Using LDA (VWN) in FLEUR MaX-R8.1, we calculated the minimum direct gaps of 17 crystals of space group P-4m2, and the results are listed below. The geometries come from an earlier relaxation with PBEsol. Mean atomic mass needs no calculation of the crystal. It is fixed by the formula.

| crystal | minimum direct gap (eV) | mean atomic mass (u) |
|---|---|---|
| Cd2SeS | 0.6 | 84.0 |
| MgCdTe2 | 1.3 | 98.0 |
| GaInN2 | 0.3 | 53.1 |
| Zr3HfO8 | 4.1 | 48.3 |
| AlBP2 | 0.6 | 24.9 |
| AlInAs2 | 0.5 | 72.9 |
| LaNbO4 | 2.0 | 49.3 |
| ZrHfO4 | 4.3 | 55.6 |
| GaAlAs2 | 0.8 | 61.6 |
| TaAlO4 | 3.0 | 45.3 |
| ScTaO4 | 2.9 | 48.3 |
| TiSiC2 | 0.3 | 25.0 |
| LuTaO4 | 2.6 | 70.0 |
| Al2SbAs | 0.6 | 62.7 |
| ScNbO4 | 2.2 | 33.6 |
| YNbO4 | 2.1 | 41.0 |
| GaInP2 | 0.8 | 61.6 |

In the series ScNbO4 2.2 eV, YNbO4 2.1 eV, LaNbO4 2.0 eV, only one element changes, moving down its group, and the minimum direct gap falls at every step. No clear pattern connects minimum direct gap with mean atomic mass across the table.